## Calculated values of substitution energy and distance to the site's neighbours for strontium-doped crystals

In the table that follows, 11 strontium-doped crystals are listed together with their substitution energy and distance to the site's neighbours. These values were not measured but calculated, with MACE-MPA-0 in MACE 0.3.16.

\begin{tabular}{lrrrr}
\hline
crystal & crystal structure & defect & substitution energy (eV) & mean distance to neighbours (Å) \\
\hline
Sc3Al2N5 & C2/m & Sr-doped, cell of 30 atoms & 4.57 & 2.40 \\
YNi5 & P6/mmm & Sr-doped, cell of 36 atoms & 1.82 & 3.09 \\
LaMg2TaO6 & R-3 & Sr-doped, cell of 40 atoms & 1.72 & 2.48 \\
K & bcc & Sr-doped, cell of 32 atoms & 0.42 & 4.53 \\
EuB6 & Pm-3m & Sr-doped, cell of 28 atoms & 0.22 & 3.07 \\
Ba3Zr2HfO9 & P-3m1 & Sr-doped, cell of 30 atoms & 0.13 & 2.97 \\
Ba3P & P6\_3/mcm & Sr-doped, cell of 24 atoms & 0.01 & 3.03 \\
BaMn2As2 & I4/mmm & Sr-doped, cell of 25 atoms & 0.01 & 3.66 \\
YB6 & Pm-3m & Sr-doped, cell of 56 atoms & -0.28 & 3.04 \\
CsOs2O6 & Fd-3m & Sr-doped, cell of 36 atoms & -1.56 & 2.92 \\
KAuC2N2 & R-3 & Sr-doped, cell of 36 atoms & -2.14 & 2.64 \\
\hline
\end{tabular}

In this table, knowing the substitution energy of a crystal said little about its distance to the site's neighbours. The values of the distance to the site's neighbours spanned the range between Sr-doped Sc3Al2N5, with 2.40 Å, and Sr-doped K, with 4.53 Å. The defects were neutral, and their energies referred to atoms exchanged with the pure elements.